Calculated elastic constant C13, Young's modulus, elastic constant C44 and band gap for crystals of three elements

Each row is one of 13 crystals of three elements. The elastic constant C13, Young's modulus, elastic constant C44 and band gap come from calculations with GFN1-xTB. The program was tblite.

| crystal | C13 (GPa) | Young's modulus (GPa) | C44 (GPa) | band gap (eV) |
|---|---|---|---|---|
| Si6Ge7Sn (R3) | 45.77 | 96 | 33.5 | 0.4 |
| GeSnC12 (R3m) | 133.11 | 459 | 94.7 | 0.0 |
| TaSi5C6 (P31m) | 112.84 | 213 | 71.8 | 0.0 |
| Mo6SbSe8 (R-3) | 31.25 | 75 | 25.4 | 0.0 |
| B6PN5 (P-62m) | 3.55 | 177 | 2.3 | 1.1 |
| TaW3S8 (P-6m2) | 14.31 | 78 | 7.5 | 0.0 |
| Si2PbN4 (I-42d) | 104.21 | 167 | 79.5 | 1.3 |
| TiSi3C4 (P-4m2) | 133.29 | 223 | 83.8 | 0.8 |
| Cu2HgBr4 (I-42m) | 12.22 | 19 | 9.7 | 2.5 |
| NaCdC12 (P6/mmm) | 3.56 | 161 | 2.0 | 0.0 |
| GeSnC14 (P-4m2) | 249.00 | 567 | 264.5 | 3.7 |
| Si4Ge5Sn (I-4m2) | 57.26 | 87 | 39.2 | 0.3 |
| Si6GePb (P3m1) | 41.12 | 69 | 21.6 | 0.0 |

The highest Young's modulus belongs to GeSnC14, with 567 GPa. The lowest Young's modulus belongs to Cu2HgBr4, with 19 GPa. Compare the elastic constant C13 with the Young's modulus. In most cases the crystal whose elastic constant C13 is higher also has the higher Young's modulus.

Si6GePb is an exception. Its elastic constant C13 is higher than that of B6PN5 (41.12 GPa against 3.55 GPa). Yet its Young's modulus is lower: 69 GPa against 177 GPa. Another counter-example is Mo6SbSe8 compared with NaCdC12. The higher elastic constant C13 belongs to Mo6SbSe8, with 31.25 GPa against 3.56 GPa. Even so, Mo6SbSe8 has a Young's modulus of 75 GPa, which is lower than the 161 GPa of NaCdC12. GeSnC12 and TiSi3C4 have almost the same elastic constant C13: 133.11 GPa and 133.29 GPa. Their Young's modulus differs clearly, 459 GPa against 223 GPa.